Table of c-axis Drude plasma energy, basal-plane product of resistivity and mean free path, density of states near the Fermi level and formation energy for crystals that contain vanadium

The table lists 19 crystals that contain vanadium together with their c-axis Drude plasma energy, basal-plane product of resistivity and mean free path, density of states near the Fermi level and formation energy, as calculated with PBEsol in VASP 6.6.1.

| crystal | structure | c-axis Drude plasma energy (eV) | basal-plane product of resistivity and mean free path (×10⁻¹⁶ Ω m²) | DOS within 0.2 eV of the Fermi level (states/eV per atom) | formation energy (eV/atom) |
|---|---|---|---|---|---|
| Zr2VN3 | I4/mmm | 3.303 | 6.0 | 0.548 | -1.626 |
| TaV2MoGe2 | P4mm | 3.189 | 9.5 | 0.753 | -0.294 |
| Ta2VMo3 | P4/mmm | 7.300 | 6.4 | 0.674 | -0.144 |
| TiTaVN3 | P-6 | 3.833 | 27.6 | 0.256 | -1.353 |
| V3Mo2 | R-3m | 5.978 | 7.1 | 0.863 | -0.117 |
| HfV2WN2 | P4mm | 4.149 | 6.9 | 0.538 | -0.873 |
| HfV2C3 | P-3m1 | 3.657 | 13.7 | 0.385 | -0.620 |
| NbVC2 | R3m | 3.643 | 10.0 | 0.584 | 0.097 |
| TiVGe | P4/nmm | 2.827 | 11.7 | 0.541 | -0.631 |
| VMoN | I4_1md | 3.697 | 15.5 | 0.477 | -0.750 |
| VWN | R3m | 4.543 | 9.2 | 0.620 | -0.607 |
| ZrTaV2Ge2 | P4mm | 2.868 | 13.9 | 0.428 | -0.578 |
| ZrVC2 | P4/mmm | 5.400 | 12.6 | 0.469 | -0.505 |
| TaNbVC3 | P3m1 | 5.270 | 9.0 | 0.408 | -0.581 |
| ZrVC2 | P-6m2 | 4.958 | 28.4 | 0.352 | -0.316 |
| V2WCN2 | P3m1 | 1.287 | 22.8 | 0.246 | -0.905 |
| VFe | CsCl type | 5.645 | 5.3 | 1.325 | -0.167 |
| Ti2VCN2 | P3m1 | 5.138 | 8.7 | 0.443 | -1.433 |
| HfTaV2Ge2 | P4mm | 2.858 | 14.5 | 0.405 | -0.556 |

Where the basal-plane product of resistivity and mean free path is larger, the density of states near the Fermi level is usually lower. Compare TaV2MoGe2 with HfV2WN2. The basal-plane product of resistivity and mean free path is larger for TaV2MoGe2 (9.5 ×10⁻¹⁶ Ω m² against 6.9 ×10⁻¹⁶ Ω m²), but the density of states near the Fermi level of TaV2MoGe2 is higher (0.753 states/eV per atom against 0.538 states/eV per atom). At the top end of the basal-plane product of resistivity and mean free path column is ZrVC2 (P-6m2) (28.4 ×10⁻¹⁶ Ω m²), and at the bottom end is VFe (5.3 ×10⁻¹⁶ Ω m²).